**Calculated formation energy, density, Fermi velocity and volume per atom of crystals that contain cobalt**

The table below lists the formation energy, density, Fermi velocity and volume per atom of 12 crystals that contain cobalt, all calculated with LDA in VASP 6.6.1.

\begin{tabular}{lrrrr}
\hline
crystal & formation energy (eV/atom) & density (g/cm³) & mean Fermi velocity (×10⁵ m/s) & volume per atom (Å³) \\
\hline
CoSiC (half-Heusler) & 0.7193 & 5.497 & 5.3 & 9.97 \\
Co2AgW (P4/mmm) & 0.3775 & 13.631 & 2.1 & 12.47 \\
Co2Ni (CdI2 type) & 0.0046 & 9.737 & 3.2 & 10.04 \\
InCoCuPd (F-43m) & -0.0107 & 10.598 & 2.7 & 13.46 \\
MnCo2 (CdI2 type) & -0.0168 & 9.833 & 3.0 & 9.73 \\
TiFeCoRe (P4mm) & -0.0871 & 11.831 & 1.8 & 12.24 \\
TaCoNiRu (Pmmm) & -0.2947 & 13.405 & 2.7 & 12.38 \\
TaCo2Rh (P4/mmm) & -0.4092 & 13.622 & 3.2 & 12.24 \\
TaCo2Ir (P4/mmm) & -0.4549 & 16.350 & 3.2 & 12.47 \\
Al2CoCu (P4/mmm) & -0.4675 & 6.244 & 4.6 & 11.73 \\
CoNiSi2 (P4mm) & -0.5747 & 6.592 & 3.4 & 10.95 \\
ZnCoO2 (P3m1) & -1.2059 & 5.909 & 1.4 & 10.98 \\
\hline
\end{tabular}

The volume per atom spans a range from 9.73 Å³ for MnCo2 to 13.46 Å³ for InCoCuPd. The volume per atom and the density broadly go together: where the volume per atom is larger, the density is usually higher as well. Compare ZnCoO2 with MnCo2. Although ZnCoO2 has the larger volume per atom (10.98 Å³ versus 9.73 Å³), its density of 5.909 g/cm³ is lower than that of MnCo2, which is 9.833 g/cm³. Density is the mean atomic mass divided by the volume per atom. With the mass in u and the volume in Å³, multiplying by 1.6605 gives the density in g/cm³.

With LDA, the volumes are usually a little smaller than measured, and the densities correspondingly a little too high. It should be kept in mind that some of these crystals exist only on paper. The calculations do not show whether each of them can actually be made.